# The band gaps of crystals that contain aluminium

Using GPAW and the PBEsol+D3 method, we computed the band gaps for 17 crystals that contain aluminium, and the table gathers them in one place. Before these calculations, each structure was relaxed with another method, PBEsol. The mean atomic mass was not computed in the calculations but derived from the formula.

| crystal | structure | band gap (eV) | mean atomic mass (u) |
|---|---|---|---|
| Al3GaO6 | R-3 | 4.8 | 24.7 |
| Al2GaN3 | Cm | 3.4 | 27.6 |
| Al2Ga2PN3 | Pm | 0.0 | 33.3 |
| Al4AsP3 | Cm | 1.3 | 34.5 |
| Al3Ga2InP6 | Pm | 1.4 | 43.4 |
| Al2GaIn3N6 | Cm | 1.1 | 46.0 |
| AlGa7P8 | P-4m2 | 1.4 | 47.7 |
| AlGaIn2S6 | R3 | 1.0 | 51.9 |
| AlIn4N5 | C2/m | 0.5 | 55.6 |
| AlAgSeS | I2_12_12_1 | 1.5 | 61.5 |
| Al2SbAs | R3m | 0.4 | 62.7 |
| Al2Ga6As7P | P3m1 | 0.7 | 64.2 |
| Al4Sb3As | Amm2 | 0.5 | 68.5 |
| AlGa2In3As3P3 | Cm | 0.2 | 69.0 |
| Al2Ga6SbAs7 | P3m1 | 0.0 | 69.9 |
| AlCu6Pb | Pmm2 | 0.0 | 76.9 |
| AlIn2Sb2N | I-4m2 | 0.0 | 85.7 |

The band gap and the mean atomic mass are broadly linked in an inverse way, in that crystals with a larger band gap mostly show a lower mean atomic mass. Compare AlAgSeS and Al2Ga2PN3: the band gap is larger for AlAgSeS (1.5 eV, against 0.0 eV), while the mean atomic mass is higher (61.5 u, against 33.3 u).